Using LDA in VASP, we computed the densities of states near the Fermi level of 10 crystals of space group P-3m1. The table summarizes these results. Structural relaxation preceded these calculations and used rVV10. The calculations do not produce the mean atomic mass. We obtain it from the formula of each crystal.

<table>
<tr><th>crystal</th><th>DOS within 0.2 eV of the Fermi level (states/eV per atom)</th><th>mean atomic mass (u)</th></tr>
<tr><td>Ni2Pb2Te5</td><td>0.6</td><td>130.0</td></tr>
<tr><td>Cr2Pb2Te5</td><td>0.3</td><td>128.5</td></tr>
<tr><td>Ti2Pb2Te5</td><td>0.7</td><td>127.6</td></tr>
<tr><td>Ga2Ge2Te5</td><td>0.4</td><td>102.5</td></tr>
<tr><td>Al2Ge2Se5</td><td>0.0</td><td>66.0</td></tr>
<tr><td>InHgB2C2</td><td>0.3</td><td>60.2</td></tr>
<tr><td>InAuB2C2</td><td>0.4</td><td>59.6</td></tr>
<tr><td>Ga2CCl2</td><td>0.1</td><td>44.5</td></tr>
<tr><td>Co2CCl2</td><td>0.8</td><td>40.2</td></tr>
<tr><td>Ti2CCl2</td><td>0.3</td><td>35.7</td></tr>
</table>

Knowing the mean atomic mass of a crystal here does not indicate its density of states near the Fermi level in any clear way. Consider Cr2Pb2Te5 and Ti2Pb2Te5. Their mean atomic masses are close (128.5 u and 127.6 u). Their densities of states near the Fermi level are clearly different (0.3 states/eV per atom and 0.7 states/eV per atom).